A survey of density and volume per atom in crystals of space group P3m1

For 10 crystals of space group P3m1 we collect here the density and volume per atom, obtained from calculations with PBEsol in GPAW. Unlike the other columns, the mean atomic mass is not calculated but read off from the formula.

```
crystal,density (g/cm³),volume per atom (Å³),mean atomic mass (u)
TiC,4.50,11.05,29.94
HfSi4C5,5.11,11.40,35.09
TiNbVN3,6.85,9.44,38.96
AlIn2AsN2,5.92,16.82,59.93
InCu,8.30,17.85,89.18
MgZnCdTe3,5.12,31.60,97.48
AgSn,8.81,21.35,113.29
PtRhRu2,14.98,13.86,125.03
CdHgTeSe,6.89,31.30,129.89
AgAu2Sn2,11.29,21.75,147.85
```

The volume per atom is largest for MgZnCdTe3 (31.60 Å³) and smallest for TiNbVN3 (9.44 Å³). On the whole, the mean atomic mass is higher in crystals whose volume per atom is larger, although not in every case. One exception is InCu: its volume per atom of 17.85 Å³ is larger than that of PtRhRu2 (13.86 Å³), but its mean atomic mass, 89.18 u, is lower than the 125.03 u of PtRhRu2. The pair of MgZnCdTe3 and AgAu2Sn2 also runs against the trend. The volume per atom of MgZnCdTe3 is larger, at 31.60 Å³ compared with 21.75 Å³ for AgAu2Sn2, but its mean atomic mass of 97.48 u is lower than the 147.85 u found for AgAu2Sn2.